# Films with (10-11) faces with their calculated band gap, surface energy and ionisation energy

The band gap, surface energy and ionisation energy of 18 films with (10-11) faces are collected here. Each value is the result of a calculation with PBEsol in Quantum ESPRESSO.

```
crystal          crystal structure    film  band gap (eV)  surface energy (J/m²)  ionisation energy (eV)
B6As(10-11)                   R-3m   9.7 Å           0.17                    2.8                     5.5
BaCd2Sb2(10-11)              P-3m1  11.0 Å           0.50                    0.3                     3.8
SrCd2As2(10-11)              P-3m1   6.8 Å           0.69                    0.4                     3.9
La2O3(10-11)                 P-3m1  11.8 Å           1.00                    1.3                     2.2
Li2SnN2(10-11)               P-3m1   5.0 Å           1.10                    1.0                     3.1
Li2ZrN2(10-11)               P-3m1  10.0 Å           1.23                    2.3                     3.5
GaInO3(10-11)                  R-3   8.6 Å           1.26                    1.6                     6.5
SrSb2O6(10-11)               P-31m  14.0 Å           2.22                    0.9                     6.8
MgGeO3(10-11)                  R-3   8.2 Å           2.34                    1.7                     5.9
CdTiO3(10-11)                  R-3   8.7 Å           2.64                    1.1                     6.2
AlGaO3(10-11)                  R-3  12.1 Å           2.71                    2.0                     7.1
TiZnO3(10-11)                  R-3   8.4 Å           2.76                    1.2                     6.7
Ga2O3(10-11)                  R-3c   6.2 Å           2.81                    0.8                     7.9
Y2TeO6(10-11)                  R-3   4.9 Å           2.86                    0.8                     5.8
La2SO2(10-11)                P-3m1   6.2 Å           3.11                    0.6                     4.9
GaSiO3(10-11)                P-31m  10.1 Å           3.22                    1.2                     7.0
TiO2(10-11)                 P3_121   7.8 Å           3.46                    0.3                     7.9
NaNbO3(10-11)                  R-3  17.7 Å           3.87                    0.7                     6.6
```

Splitting the table helps here. The 13 crystals that contain oxygen have a mean ionisation energy of 6.3 eV, the others one of 4.0 eV. As a rule here, the ionisation energy is higher in crystals whose band gap is larger. La2SO2(10-11) and SrSb2O6(10-11) go against this. Although La2SO2(10-11) has the larger band gap of the two (3.11 eV and 2.22 eV), its ionisation energy of 4.9 eV is lower than the 6.8 eV of SrSb2O6(10-11). NaNbO3(10-11) and Ga2O3(10-11) form a further exception. For NaNbO3(10-11) the band gap is 3.87 eV and for Ga2O3(10-11) it is 2.81 eV, so NaNbO3(10-11) has the larger band gap. Even so, the ionisation energy of NaNbO3(10-11), 6.6 eV, is lower than that of Ga2O3(10-11), 7.9 eV.